**Comparison of crystals that contain titanium by densities**

For 16 crystals that contain titanium, the densities given below were calculated with LDA in GPAW. Unlike the other columns, the mean atomic mass comes from the formula, not from the calculations.

| crystal | structure | density (g/cm³) | mean atomic mass (u) |
|---|---|---|---|
| TiInFeCo | F-43m | 8.942 | 69 |
| Zr3Ti3SiGe2 | P-62m | 6.398 | 66 |
| TiPd2Sn | Heusler | 9.978 | 95 |
| Ti3Cr3S | Cm | 5.980 | 47 |
| Hf3TiO8 | Pmmm | 8.424 | 59 |
| TiPtSi | Pnma | 10.519 | 90 |
| Ti3NbAl2C2 | P3m1 | 4.854 | 39 |
| Hf2Ti7 | Amm2 | 7.518 | 77 |
| HfTi3AlN3 | P-3m1 | 7.116 | 49 |
| HfTi2VO8 | P2 | 5.450 | 38 |
| Ti2MoSiC2 | P-6m2 | 5.906 | 41 |
| TiSnS4 | P-3m1 | 4.157 | 49 |
| Ti3C2 | P-3m1 | 4.856 | 34 |
| TiGeO4 | Immm | 4.611 | 31 |
| TiH2 | fluorite | 4.047 | 17 |
| TiZn | CsCl type | 6.557 | 57 |

- Among these crystals, the density is highest for TiPtSi (10.519 g/cm³) and lowest for TiH2 (4.047 g/cm³).
- Crystals with a higher density tend to have a higher mean atomic mass as well.
- The trend does not hold for HfTi2VO8 relative to TiSnS4. The density is higher for HfTi2VO8 (5.450 g/cm³) than for TiSnS4 (4.157 g/cm³), while the mean atomic mass is lower for HfTi2VO8 (38 u) than for TiSnS4 (49 u).
- The volume per atom of TiSnS4 is 19.6 Å³, against 11.5 Å³ for HfTi2VO8. This larger volume more than offsets the heavier atoms of TiSnS4, so TiSnS4 is the less dense of the two, density being mean atomic mass over volume per atom.